## Maximum zone-centre phonon frequency without LO shift and mean nearest-neighbour distance across a set of crystals of three elements

The table below lists the maximum zone-centre phonon frequency without LO shift and mean nearest-neighbour distance of 12 crystals of three elements, which I calculated with CHGNet 0.3.0 in the chgnet package.

| crystal | structure | max. phonon at Γ, no LO shift (cm⁻¹) | mean nearest-neighbour distance (Å) |
|---|---|---|---|
| NbWO5 | I4mm | 1087.0 | 1.9072 |
| WSnO5 | I4mm | 929.6 | 1.8874 |
| GdTaO4 | P2/c | 771.5 | 2.0001 |
| ZrGeO4 | Pmn2_1 | 751.1 | 1.9779 |
| HfWO4 | Cmmm | 632.5 | 2.0779 |
| CrIn6O12 | R-3 | 550.3 | 2.0326 |
| Mn2AlO4 | I4_1/amd | 541.7 | 1.8910 |
| TiCuO2 | R-3m | 504.0 | 1.9160 |
| CdCuO2 | P4/mmm | 450.8 | 2.2714 |
| GaAlAs2 | R3m | 226.7 | 2.4786 |
| PbClF | P4/nmm | 216.9 | 2.7651 |
| MgNiBi | half-Heusler | 163.5 | 2.7132 |

Crystals with a higher maximum zone-centre phonon frequency without LO shift mostly had a smaller mean nearest-neighbour distance. One exception was GdTaO4: its maximum zone-centre phonon frequency without LO shift was higher than that of Mn2AlO4 (771.5 cm⁻¹ against 541.7 cm⁻¹), yet its mean nearest-neighbour distance was larger (2.0001 Å against 1.8910 Å). Averaged over the 9 crystals that contain oxygen, the maximum zone-centre phonon frequency without LO shift was 690.9 cm⁻¹. For the others the mean was 202.4 cm⁻¹.